**Crystals that contain oxygen: bulk modulus and maximum zone-centre phonon frequency without LO shift**

The bulk modulus and maximum zone-centre phonon frequency without LO shift of 10 crystals that contain oxygen were computed with PET-OMat-S in UPET. The table collects the results.

```
crystal,structure,bulk modulus (GPa),"max. phonon at Γ, no LO shift (cm⁻¹)"
Li4NiRu3O8,R-3m,108.80,545.82
CsAlC2O6,R-3,58.60,1403.56
La2TiGaO6,P4/mmm,174.54,652.09
BaHfAl2O6,R3,141.08,678.58
LaFeRu2O6,R3,169.28,564.04
BaHfTi2O6,P4/mmm,166.14,819.53
La3Al2FeO9,Cmmm,163.06,732.77
KHgCO3F,P-6m2,52.49,1360.89
Sr2MnFeO6,Fm-3m,123.22,613.55
Li2GaInO4,C2/m,101.26,538.46
```

In this set, the maximum zone-centre phonon frequency without LO shift does not follow the bulk modulus in any clear way. The highest maximum zone-centre phonon frequency without LO shift in the table is that of CsAlC2O6, 1403.56 cm⁻¹. The lowest is that of Li2GaInO4, 538.46 cm⁻¹.